# Formation energy and mean nearest-neighbour distance of crystals of space group P3m1

Below are calculated values of the formation energy and mean nearest-neighbour distance for 13 crystals of space group P3m1. The method throughout was MACE-MPA-0, run in MACE 0.3.16. The column of mean atomic mass comes from the chemical formula, not from the calculations.

| crystal | formation energy (eV/atom) | mean atomic mass (u) | mean nearest-neighbour distance (Å) |
|---|---|---|---|
| SiC2 | 0.3072 | 17.4 | 1.6998 |
| InCu | 0.1999 | 89.2 | 2.6215 |
| Si2Ge3Sn7 | 0.0924 | 92.1 | 2.6118 |
| Si3Ge5 | 0.0119 | 55.9 | 2.4190 |
| GaIn3N4 | -0.0629 | 58.8 | 2.0979 |
| Ga2InSb2As | -0.1496 | 95.5 | 2.6611 |
| Co3Ni4Ge4 | -0.2023 | 63.8 | 2.3582 |
| ZrNbC2 | -0.2612 | 52.0 | 2.1540 |
| Ti3Al3C4 | -0.2888 | 27.3 | 2.0723 |
| InAgAuPd3 | -0.3029 | 123.2 | 2.7911 |
| Zn2SnS3 | -0.5886 | 57.6 | 2.4143 |
| ZrHfMo4N6 | -0.6170 | 61.5 | 2.2154 |
| MgZn3S4 | -0.9561 | 43.6 | 2.3689 |

As far as this table goes, knowing the formation energy of a crystal tells one little about its mean atomic mass. Formation energy runs from -0.9561 eV/atom for MgZn3S4 up to 0.3072 eV/atom for SiC2. The 3 crystals that contain silicon have a mean formation energy of 0.1372 eV/atom, against -0.3230 eV/atom for the others.